## Films that contain oxygen: calculated ionisation energy and band gap

This table holds the ionisation energy and band gap that I calculated for 7 films that contain oxygen. The calculations were done with PBE in SIESTA 5.4.2. The geometries had been relaxed with PBEsol before I ran these calculations.

```json
[
  {"crystal": "HfO2(010)", "crystal structure": "P2_1/c", "film": "5.2 Å", "ionisation energy (eV)": 3.643, "band gap (eV)": 2.3},
  {"crystal": "Ca3CdO4(110)", "crystal structure": "P4/mmm", "film": "9.5 Å", "ionisation energy (eV)": 3.776, "band gap (eV)": 2.1},
  {"crystal": "MgO(110)", "crystal structure": "rock salt", "film": "6.0 Å", "ionisation energy (eV)": 4.429, "band gap (eV)": 2.0},
  {"crystal": "Sr2ZrTiO6(100)", "crystal structure": "I4/m", "film": "5.6 Å", "ionisation energy (eV)": 4.976, "band gap (eV)": 3.6},
  {"crystal": "ZrHfO4(110)", "crystal structure": "I4_1/a", "film": "7.1 Å", "ionisation energy (eV)": 5.702, "band gap (eV)": 3.5},
  {"crystal": "TaNbO5(010)", "crystal structure": "P2_1/m", "film": "3.8 Å", "ionisation energy (eV)": 6.549, "band gap (eV)": 2.7},
  {"crystal": "ZnBe3O4(110)", "crystal structure": "Amm2", "film": "3.9 Å", "ionisation energy (eV)": 6.756, "band gap (eV)": 3.6}
]
```

The ionisation energy and the band gap tend to rise together: a higher ionisation energy usually comes with a larger band gap. MgO(110) and HfO2(010) are an exception. MgO(110) has the higher ionisation energy (4.429 eV against 3.643 eV). Yet its band gap is smaller, at 2.0 eV against 2.3 eV.